Calculations with PBE, performed in VASP, provide the minimum direct gap and mean nearest-neighbour distance of the 19 crystals that contain oxygen tabulated below.

```
crystal	structure	minimum direct gap (eV)	mean nearest-neighbour distance (Å)
Sr4ScNbO8	C2/m	2.4	2.1494
Hf2In2O7	C2/m	2.6	2.0008
NaGaO2	Pna2_1	2.8	1.9803
Sr2Hf7O16	R-3	4.7	2.1178
K6Si2O7	P2_1/c	3.5	2.0840
La2ZnSnO6	R-3	2.9	2.1436
AlInO3	R-3	2.6	1.9559
Ti3Bi4O12	I4/mmm	2.2	2.0535
TaNbAl2N4O2	P1	2.9	1.8366
AlBiO3	R3	2.7	2.0399
AlBiO3	I4/mcm	1.7	2.0319
BaSn3Pb2O9	P4/mmm	1.3	2.2398
SnSiO4	Imm2	2.6	1.7045
KLaZr2O6	I-42m	3.6	2.2157
In2Sn2O7	Fd-3m	0.3	2.1161
GeSn3O8	R-3	0.6	1.9978
KLaTaBiO6	P4mm	1.7	2.1855
K2HgO2	I4/mmm	2.1	2.2726
CsLaNb2O7	P4/mmm	1.9	2.1263
```

No clear relation between minimum direct gap and mean nearest-neighbour distance can be seen in this table.